We report the ionisation energy, electron affinity and band gap of 14 sheets that contain chlorine. The values were obtained from PBEsol+D3(BJ) calculations in GPAW 26.7.0. The calculations used structures that had previously been relaxed with PBE+D3(BJ).

| crystal | form | ionisation energy (eV) | electron affinity (eV) | band gap (eV) |
|---|---|---|---|---|
| GaTeCl | single layer | 6.33 | 3.95 | 2.4 |
| LiBiBr2Cl2 | 5 layers | 6.77 | 4.26 | 2.5 |
| Bi2BrClO2 | single layer | 7.17 | 4.78 | 2.4 |
| Cd3HgBr3Cl5 | single layer | 7.39 | 4.68 | 2.7 |
| LiBiCl4 | single layer | 7.44 | 4.65 | 2.8 |
| BiClO | 2 layers | 7.47 | 4.92 | 2.5 |
| Cd2HgCl6 | single layer | 7.71 | 4.79 | 2.9 |
| AlCl3 | 3 layers | 7.78 | 2.62 | 5.2 |
| MgCdCl4 | 2 layers | 7.88 | 3.93 | 4.0 |
| ZnCd2Cl6 | 2 layers | 7.89 | 4.16 | 3.7 |
| ZnCdCl4 | single layer | 7.90 | 3.76 | 4.1 |
| MgZnCl4 | 3 layers | 7.90 | 3.66 | 4.2 |
| CaCdCl4 | single layer | 8.06 | 4.04 | 4.0 |
| Mg2BrCl3 | single layer | 8.16 | 2.38 | 5.8 |

Cd2HgCl6 and AlCl3 have nearly the same ionisation energy, 7.71 eV and 7.78 eV, but their band gap differs clearly, 2.9 eV against 5.2 eV. On the whole, the ionisation energy and the band gap rise together, with a higher ionisation energy mostly matching a larger band gap. The tendency does not hold for CaCdCl4 and AlCl3. Although CaCdCl4 has a higher ionisation energy, 8.06 eV compared with 7.78 eV, its band gap of 4.0 eV is smaller than the 5.2 eV of AlCl3. For the 3 crystals that contain magnesium, the mean band gap is 4.7 eV. The remaining crystals average 3.2 eV.